Crystals with the zinc-blende structure and their density, elastic constant C44 and Debye temperature

Let's start with the table. It has 16 crystals with the zinc-blende structure, and the density, elastic constant C44 and Debye temperature for each come from calculations with PBEsol in GPAW.

| crystal | density (g/cm³) | C44 (GPa) | elastic Debye temperature (K) |
|---|---|---|---|
| BP | 3.0 | 187 | 1064.61 |
| AlN | 3.2 | 177 | 909.97 |
| BAs | 5.2 | 149 | 678.80 |
| SnC | 6.8 | 119 | 472.15 |
| ScN | 3.5 | 70 | 495.15 |
| GaP | 4.1 | 64 | 424.81 |
| ZnO | 5.7 | 64 | 387.44 |
| TiC | 3.9 | 56 | 424.79 |
| InP | 4.8 | 44 | 295.78 |
| AlSb | 4.2 | 37 | 282.06 |
| TlAs | 7.7 | 28 | 173.84 |
| MgS | 2.1 | 28 | 350.52 |
| CdSe | 5.7 | 23 | 185.02 |
| MgSe | 3.3 | 22 | 241.41 |
| NiSe | 6.3 | 15 | 172.26 |
| CuCl | 4.4 | 15 | 193.97 |

For the elastic constant C44, the 3 crystals that contain selenium give a mean of 20 GPa, and all the others a mean of 80 GPa. A crystal with a higher Debye temperature here usually also has a higher elastic constant C44, though it isn't a strict rule. If you compare MgSe with TlAs, it goes against the trend. MgSe has the higher Debye temperature (241.41 K against 173.84 K), and still its elastic constant C44 (22 GPa) is lower than that of TlAs (28 GPa).